# Calculated work function and density of states near the Fermi level across films with (11-20) faces that contain titanium

This table gives the work function and density of states near the Fermi level of 9 films with (11-20) faces that contain titanium. Every value was computed with LDA using CP2K. All crystal structures had been relaxed with PBE before these calculations.

```
crystal           crystal structure    film  work function (eV)  DOS within 0.2 eV of the Fermi level (states/eV per atom)
Ti4CN3(11-20)                  R-3m   4.5 Å                 3.9                                                        0.4
Ti2PN(11-20)                   R-3m   7.9 Å                 4.3                                                        0.6
Ti4InSbC2(11-20)              P-6m2   6.4 Å                 4.0                                                        0.6
TiMoHN(11-20)                   R3m   8.9 Å                 3.8                                                        0.7
Ti2AlN(11-20)              P6_3/mmc   6.0 Å                 3.4                                                        0.7
Ti4Al2CN(11-20)               P-3m1   7.6 Å                 3.4                                                        0.7
TiMoC(11-20)                   P3m1   6.0 Å                 3.8                                                        0.9
ZrTiGe2(11-20)                P-6m2   4.0 Å                 4.3                                                        1.1
Ti(11-20)                    P6/mmm  11.4 Å                 4.4                                                        1.5
```

The 5 crystals that contain nitrogen have a mean work function of 3.8 eV, the others one of 4.1 eV. Between work function and density of states near the Fermi level, the table shows no evident link.